Crystals of space group R-3c that contain oxygen: lattice parameter a and band gap

This brief covers 8 crystals of space group R-3c that contain oxygen. Their lattice parameter a and band gap, as listed in the table, were calculated with PBEsol in GPAW.

```
crystal   a (Å)  band gap (eV)
GaBO3    4.6104           3.91
MgCO3    4.6506           4.99
TiBO3    4.6627           0.00
SeO3     4.6807           0.75
MnCO3    4.7586           2.08
ScCoO3   5.1960           0.36
CeCoO3   5.4416           0.00
LaCuO3   5.4988           0.00
```

In terms of lattice parameter a, LaCuO3 (5.4988 Å) and GaBO3 (4.6104 Å) mark the two ends of the range. The table shows lattice parameter a and band gap moving in opposite directions: where the lattice parameter a is larger, the band gap is mostly smaller. MnCO3 and TiBO3 run against this tendency. The lattice parameter a of MnCO3 is larger (4.7586 Å against 4.6627 Å), yet its band gap is larger (2.08 eV against 0.00 eV).